## Table of density and Fermi velocity: crystals of space group Cmcm

Here are the density and Fermi velocity of 14 crystals of space group Cmcm. None of these values is taken from experiment: each comes from my own r2SCAN calculation in VASP 6.6.1.

<table>
<tr><th>crystal</th><th>density (g/cm³)</th><th>mean Fermi velocity (×10⁵ m/s)</th></tr>
<tr><td>LiAg</td><td>5.752</td><td>10.1</td></tr>
<tr><td>NiP</td><td>6.148</td><td>6.9</td></tr>
<tr><td>TiNi</td><td>6.531</td><td>2.7</td></tr>
<tr><td>NbSi</td><td>6.559</td><td>5.5</td></tr>
<tr><td>ThAl</td><td>8.007</td><td>3.7</td></tr>
<tr><td>Cu</td><td>8.757</td><td>10.6</td></tr>
<tr><td>LaPt</td><td>10.970</td><td>5.6</td></tr>
<tr><td>Pd</td><td>11.264</td><td>3.4</td></tr>
<tr><td>HfNi</td><td>12.399</td><td>3.7</td></tr>
<tr><td>ZrPt</td><td>12.416</td><td>4.8</td></tr>
<tr><td>HfPd</td><td>12.875</td><td>3.5</td></tr>
<tr><td>ThIr</td><td>14.997</td><td>6.5</td></tr>
<tr><td>ReB</td><td>16.184</td><td>6.1</td></tr>
<tr><td>HfPt</td><td>16.727</td><td>4.5</td></tr>
</table>

- In this table Cu has the highest Fermi velocity, 10.6 ×10⁵ m/s, and TiNi the lowest, 2.7 ×10⁵ m/s.
- No clear tendency links the Fermi velocity to the density among these crystals.
- Split into two groups, the table gives a mean Fermi velocity of 3.9 ×10⁵ m/s for the 3 crystals that contain hafnium and 6.0 ×10⁵ m/s for all others.
- Down the group, the Fermi velocity goes up at some steps and down at others: HfNi 3.7 ×10⁵ m/s, HfPd 3.5 ×10⁵ m/s, HfPt 4.5 ×10⁵ m/s.